The numbers below are calculated, not measured. They give band gap and volume per atom for 20 crystals of space group R3m that contain sulfur, from LDA runs in SIESTA 5.4.2. The mean atomic mass only depends on the formula. It isn't one of the calculated values.

| crystal | band gap (eV) | mean atomic mass (u) | volume per atom (Å³) |
|---|---|---|---|
| MgS | 3.344 | 28.18 | 22.404 |
| ZnAlPS | 2.059 | 38.85 | 19.652 |
| ZnGaPS | 1.861 | 49.53 | 19.572 |
| GaS | 1.340 | 50.89 | 20.648 |
| ZnInPS | 0.822 | 60.81 | 22.269 |
| MgCdTeS | 0.596 | 74.09 | 27.862 |
| Zn3HgPbS5 | 0.577 | 76.42 | 22.558 |
| Sb2TeSeS | 0.333 | 96.43 | 26.484 |
| Mg2SnPb2S5 | 0.266 | 74.20 | 21.843 |
| Hg2SnPb2S5 | 0.188 | 109.46 | 22.736 |
| GeSnTeS | 0.152 | 87.75 | 24.829 |
| CdHgTeS | 0.000 | 118.16 | 28.754 |
| SnS | 0.000 | 75.38 | 23.329 |
| CuPbTeS | 0.000 | 107.60 | 23.636 |
| ScAuTeS | 0.000 | 100.40 | 24.786 |
| TaS2 | 0.000 | 81.69 | 17.975 |
| GaAuTeS | 0.000 | 106.59 | 24.709 |
| BePbTeS | 0.000 | 93.97 | 22.074 |
| GeSnBi2S5 | 0.000 | 85.51 | 23.700 |
| NiPtS2 | 0.000 | 79.47 | 15.159 |

- Crystals with a higher mean atomic mass mostly have a smaller band gap. It's a tendency, not a rule.
- Sb2TeSeS and SnS go against this. Sb2TeSeS has the higher mean atomic mass of the two (96.43 u against 75.38 u), but its band gap is larger: 0.333 eV against 0.000 eV.
- I split the table. The 3 crystals that contain phosphorus average 1.581 eV in band gap. The remaining ones average 0.400 eV.

LDA usually gives band gaps that are smaller than measured. Keep in mind that some of these crystals exist only on paper. The calculations do not tell us whether all of them can be made.